This table holds calculated Debye temperature, elastic constant C12 and elastic constant C44 for 12 crystals that contain phosphorus. The method is SevenNet-l3i5, and the program is SevenNet 0.13.0.

| crystal | elastic Debye temperature (K) | C12 (GPa) | C44 (GPa) |
|---|---|---|---|
| Cs2CuPBr6 (P4/mmm) | 185 | 16 | 12 |
| In2TlP3 (P3m1) | 266 | 31 | 29 |
| In5SbAs3P (R3m) | 211 | 31 | 18 |
| In3AsP2 (P3m1) | 270 | 36 | 27 |
| In2SbP (R-3m) | 192 | 44 | 28 |
| NaTaP2 (R-3m) | 276 | 45 | 42 |
| Zn2PCl (P-6m2) | 225 | 53 | 23 |
| TiInP2 (P4/mmm) | 356 | 79 | 30 |
| Fe2BiP (P-6m2) | 240 | 108 | 35 |
| Ta2BP (R-3m) | 334 | 119 | 109 |
| ZrZnP (P-62m) | 267 | 123 | 28 |
| V6AlP (Pm-3) | 413 | 152 | 57 |

Crystals with a higher elastic constant C12 mostly have a higher elastic constant C44 too. Compare ZrZnP and NaTaP2. The elastic constant C12 of ZrZnP is higher, 123 GPa against 45 GPa, but its elastic constant C44 is lower: 28 GPa against 42 GPa.

The same thing happens with Zn2PCl and In2TlP3. The elastic constant C12 of Zn2PCl is higher (53 GPa against 31 GPa), but its elastic constant C44, 23 GPa, is lower than that of In2TlP3, which is 29 GPa. If we group by whether the crystals contain indium, the 5 that do average 44 GPa in elastic constant C12, and the others 88 GPa. The elastic constant C12 ranges from 16 GPa for Cs2CuPBr6 up to 152 GPa for V6AlP.